The table lists 12 films with (100) faces with their surface energy and density of states near the Fermi level. All values were calculated with PBE in VASP.

```
crystal          crystal structure    film  surface energy (J/m²)  DOS within 0.2 eV of the Fermi level (states/eV per atom)
TiMo5(100)                    P2/m   5.5 Å                   3.14                                                      1.243
Hf4CdPd(100)                  C2/m  17.8 Å                   2.65                                                      1.090
ScNbB2(100)                 Pmn2_1   6.3 Å                   2.53                                                      0.461
CoNiSi(100)                 Pmn2_1   7.4 Å                   2.25                                                      1.083
TiMo3N2(100)                  Imm2   8.5 Å                   2.08                                                      0.793
Zr4CoAu(100)                  I422  13.3 Å                   1.64                                                      1.300
PtGe2(100)                    Pnnm   5.8 Å                   1.37                                                      0.633
ZnCu2(100)                    C2/m  11.8 Å                   1.28                                                      0.310
WAs2(100)                     C2/m   4.0 Å                   1.14                                                      0.600
NiCuAgSn(100)               Pmn2_1   4.5 Å                   0.82                                                      0.554
ScAuGe(100)                 P4/nmm   9.5 Å                   0.69                                                      0.388
MgCu2SnSe4(100)               C2/m  19.0 Å                   0.22                                                      0.320
```

- Zr4CoAu(100) has the highest density of states near the Fermi level in the table, 1.300 states/eV per atom. ZnCu2(100) has the lowest, 0.310 states/eV per atom.
- Crystals with a higher density of states near the Fermi level mostly have a higher surface energy as well. There are exceptions.
- ScNbB2(100) and Zr4CoAu(100) are a counterexample. With 1.300 states/eV per atom against 0.461 states/eV per atom, Zr4CoAu(100) has the higher density of states near the Fermi level. But its surface energy is lower: 1.64 J/m², against 2.53 J/m² for ScNbB2(100).
- Of the crystals here, 3 contain copper. For them the mean density of states near the Fermi level is 0.395 states/eV per atom, against 0.843 states/eV per atom for the others.